This table holds work function and density of states near the Fermi level for 13 films that contain gold, all calculated in GPAW at the LDA level. These calculations start from structures relaxed with PBE.

```
crystal	crystal structure	film	work function (eV)	DOS within 0.2 eV of the Fermi level (states/eV per atom)
Mg3Au(0001)	P6_3/mmc	12.9 Å	3.5	0.317
In2Au(111)	antifluorite	15.5 Å	4.2	0.399
InAuSn(001)	C2/m	11.6 Å	4.4	0.454
Cu3AuSn4(010)	C2/m	10.7 Å	4.4	0.400
AuPdSn2(11-20)	P-3m1	6.3 Å	4.5	0.454
GaAu(100)	Pnma	9.3 Å	4.6	0.378
Al4AuPd(11-20)	R-3m	6.4 Å	4.7	0.472
Al3Cu2Au(001)	–	13 Å, Au at the surface	5.0	0.304
CoCuAu(0001)	–	13 Å, Au at the surface	5.0	0.991
AgAu2(0001)	–	7 Å, Au at the surface	5.1	0.301
AuW3(111)	–	7 Å, Au at the surface	5.1	0.913
CuAu(110)	P4/mmm	10.1 Å	5.2	0.302
AuPtRh(0001)	–	14 Å, Au at the surface	5.4	1.598
```

Within these crystals, density of states near the Fermi level says little about work function. The largest work function in the table belongs to AuPtRh(0001) (5.4 eV), the smallest to Mg3Au(0001) (3.5 eV).